For 19 point defects in crystals that contain carbon, this entry gives density of states near the Fermi level and change in volume per atom as obtained from r2SCAN calculations in VASP 6.6.1.

```
crystal   crystal structure                      defect  DOS within 0.4 eV of the Fermi level (states/eV per atom)  change in volume (%)
Si5GeC4                Imm2                     12.5% B                                                        0.0                  1.93
Nb2C              CdI2 type  Ti-doped, cell of 27 atoms                                                        0.5                 -0.46
TaNbC                  P3m1                     16.7% V                                                        0.3                 -1.79
Nb2SnC             P6_3/mmc                     12.5% N                                                        0.5                 -0.14
HfNbAlC               P-3m1                    12.5% Sc                                                        0.3                  0.31
HfWC                   P3m1   F-doped, cell of 27 atoms                                                        0.4                  1.54
Si3GeC2                Imm2                       25% P                                                        0.1                 10.81
Re2C               P6_3/mmc  Ag-doped, cell of 24 atoms                                                        0.3                  1.04
ZrHf2CN2               I4mm                      25% Ti                                                        0.3                 -2.24
TaNbC2                 R-3m   B-doped, cell of 28 atoms                                                        0.3                  0.57
ZrTi2CN2               P3m1                     12.5% B                                                        0.3                  1.47
Hf2TiCN2               P3m1   F-doped, cell of 24 atoms                                                        0.3                  0.64
Ti4CN3                 Cmmm                     8.33% F                                                        0.4                  1.38
Si3C                   C2/m   O-doped, cell of 32 atoms                                                        0.1                 -0.93
Zr3W3C5                  Cm                    11.1% Hf                                                        0.4                 -0.32
NbSiC2                 P3m1                       25% N                                                        0.3                 -2.57
TaNbCN                 P3m1                      25% Zr                                                        0.4                  1.73
Nb4C3N                P-6m2                       25% W                                                        0.5                 -2.65
HfC               rock salt   V-doped, cell of 32 atoms                                                        0.2                 -1.68
```

Of the crystals listed, Si3GeC2 with 25% P has the largest change in volume per atom, 10.81 %, and Nb4C3N with 25% W the smallest, -2.65 %. No clear relation between density of states near the Fermi level and change in volume per atom appears in this table.